The table below lists 6 crystals of space group Cmcm with their formation energy, band gap, density and volume per atom, all calculated with optB88-vdW in VASP.

| crystal | formation energy (eV/atom) | band gap (eV) | density (g/cm³) | volume per atom (Å³) |
|---|---|---|---|---|
| Ta3Ru | -0.233 | 0.0 | 15.80 | 16.915 |
| NbV2C | -0.383 | 0.0 | 7.16 | 11.995 |
| ZrV2C | -0.358 | 0.0 | 6.61 | 12.878 |
| Ti3Ru | -0.376 | 0.0 | 6.54 | 15.530 |
| BaZnO2 | -2.329 | 2.2 | 6.21 | 15.687 |
| SrZnO2 | -2.385 | 2.1 | 5.47 | 14.043 |

The density ranges from 5.47 g/cm³ for SrZnO2 up to 15.80 g/cm³ for Ta3Ru. Crystals with a higher formation energy mostly have a higher density as well, although this is a tendency rather than a strict rule. An exception appears with ZrV2C and NbV2C. The density of ZrV2C is lower (6.61 g/cm³, against 7.16 g/cm³ for NbV2C), even though ZrV2C has the higher formation energy (-0.358 eV/atom, against -0.383 eV/atom).